The table lists basal-plane product of resistivity and mean free path and Fermi velocity for 6 crystals of three elements. All values were calculated with LDA in SIESTA.

| crystal | basal-plane product of resistivity and mean free path (×10⁻¹⁶ Ω m²) | mean Fermi velocity (×10⁵ m/s) |
|---|---|---|
| CuAgRu (P3m1) | 5.6 | 4.1 |
| In2CuAu (P-3m1) | 8.2 | 10.5 |
| CuAuSn2 (P-3m1) | 8.7 | 11.7 |
| AlCuAg (P3m1) | 8.8 | 9.5 |
| CoPtO2 (R-3m) | 13.2 | 6.1 |
| Hf2InC (R3m) | 15.2 | 6.3 |

No clear trend links the basal-plane product of resistivity and mean free path to the Fermi velocity here.